Below are 15 crystals of three elements. For each one, the table gives density of states near the Fermi level and net spin moment per atom. The values come from WC calculations in FLEUR. The crystal structures were relaxed beforehand with r2SCAN.

| crystal | DOS within 0.2 eV of the Fermi level (states/eV per atom) | net moment per atom (μB) |
|---|---|---|
| RbCuCl3 (P6_3/mmc) | 1.148 | 0.00 |
| NbCrN2 (P-6m2) | 0.682 | 0.16 |
| Co6WMo (P-6m2) | 0.775 | 0.22 |
| HfCrN2 (P-3m1) | 0.318 | 0.59 |
| TaAlCo6 (P-6m2) | 1.325 | 0.67 |
| LuMn2Si2 (I4/mmm) | 0.569 | 0.71 |
| Mn4Ga5Ni (P4/mmm) | 0.494 | 0.99 |
| Fe2PdPt5 (I4/mmm) | 1.127 | 1.07 |
| Fe2NiPt5 (I4/mmm) | 1.045 | 1.12 |
| Mn3AlC (Pm-3m) | 1.061 | 1.16 |
| MnCo2Sn (Heusler) | 0.348 | 1.26 |
| Fe2PtSn (F-43m) | 0.554 | 1.34 |
| Fe3Co2Ni (P-3m1) | 1.249 | 2.06 |
| Fe3Co2Pt (P-3m1) | 1.176 | 2.10 |
| MnFe3Co2 (P-3m1) | 0.987 | 2.19 |

Density of states near the Fermi level does not tell us much about net spin moment per atom here. There is no clear pattern. Group the crystals. 6 of them contain iron, with a mean net spin moment per atom of 1.65 μB. The others give a mean of 0.64 μB. RbCuCl3 and Fe2PdPt5 have nearly the same density of states near the Fermi level: 1.148 states/eV per atom and 1.127 states/eV per atom. Their net spin moment per atom differs clearly: 0.00 μB against 1.07 μB. The largest net spin moment per atom in the table belongs to MnFe3Co2. The smallest belongs to RbCuCl3.